This table gives calculated maximum atomic spin moment and work function for 9 films that contain manganese. The method is LDA, and the program is GPAW 26.7.0. Before these calculations, all structures were relaxed with a different method, PBEsol.

| crystal | crystal structure | film | max. spin moment of an atom (μB) | work function (eV) |
|---|---|---|---|---|
| MnBe3(111) | Cu3Au type | 9.3 Å | 0.3 | 5.29 |
| MnAu4(110) | I4/m | 4.6 Å | 3.9 | 5.03 |
| MnTe(11-20) | wurtzite | 6.6 Å | 4.2 | 4.88 |
| MnAlGe(001) | P4/nmm | 11.7 Å | 1.9 | 4.73 |
| MnZn2Se3(001) | – | 8 Å, Zn at the surface | 3.7 | 4.70 |
| MnSe(001) | – | 8 Å, Mn at the surface | 4.0 | 4.60 |
| MgMn2CdGe2(001) | – | 13 Å, Cd at the surface | 2.0 | 4.38 |
| MgMnGe(001) | – | 13 Å, Mg at the surface | 1.9 | 3.70 |
| LiMnAs(100) | P4/nmm | 9.6 Å | 2.8 | 3.66 |

The work function ranges from 3.66 eV for LiMnAs(100) to 5.29 eV for MnBe3(111). The maximum atomic spin moment does not follow the work function in any clear way within this set. MnAlGe(001) and MnZn2Se3(001) have nearly the same work function, 4.73 eV and 4.70 eV, but clearly different maximum atomic spin moments: 1.9 μB and 3.7 μB.